Band gap and surface energy of films with (10-11) faces that contain oxygen

Listed here are 6 films with (10-11) faces that contain oxygen together with their band gap and surface energy. The values were computed with r2SCAN+D3(BJ) in the unnamed code.

| crystal | crystal structure | film | band gap (eV) | surface energy (J/m²) |
|---|---|---|---|---|
| Zr3O2(10-11) | R-3c | 6.9 Å | 0.0 | 2.102 |
| GaInO3(10-11) | R-3 | 8.6 Å | 1.7 | 2.019 |
| GeO2(10-11) | P3_121 | 6.9 Å | 2.3 | 1.483 |
| ZnGeO3(10-11) | R-3 | 12.4 Å | 2.5 | 1.790 |
| LiNbO3(10-11) | R-3 | 13.0 Å | 4.1 | 1.073 |
| Al2O3(10-11) | R-3c | 7.9 Å | 4.6 | 2.681 |

A plot of the surface energy against the band gap for these crystals would show no clear trend. The band gap ranges from 0.0 eV for Zr3O2(10-11) to 4.6 eV for Al2O3(10-11).